### Computed Young's modulus, maximum zone-centre phonon frequency without LO shift and bulk modulus for a set of crystals of space group C2/m

For each of the 9 crystals of space group C2/m below, the Young's modulus, maximum zone-centre phonon frequency without LO shift and bulk modulus were calculated with MACE-MPA-0, using MACE.

```
crystal      Young's modulus (GPa)  max. phonon at Γ, no LO shift (cm⁻¹)  bulk modulus (GPa)
Al3InO6                        204                                 831.7               144.1
TiInN2                         198                                 491.1               186.8
ZrHfGe2O8                      257                                 751.3               195.0
Ni5Si3Ge2                      103                                 377.9               133.5
CoRu                           329                                 222.2               254.5
Mn3NiTe4                        51                                 151.8                39.6
Co6Ir                          289                                 220.6               214.8
Ta2Co3NiRu2                    281                                 245.9               245.6
LuGaO3                         155                                 675.2               132.2
```

In terms of Young's modulus, CoRu comes top with 329 GPa and Mn3NiTe4 bottom with 51 GPa. On the whole, the Young's modulus tends to be higher where the bulk modulus is higher. The tendency does not hold for TiInN2 and Al3InO6. Although TiInN2 has a higher bulk modulus (186.8 GPa, against 144.1 GPa for Al3InO6), its Young's modulus of 198 GPa is lower than the 204 GPa of Al3InO6.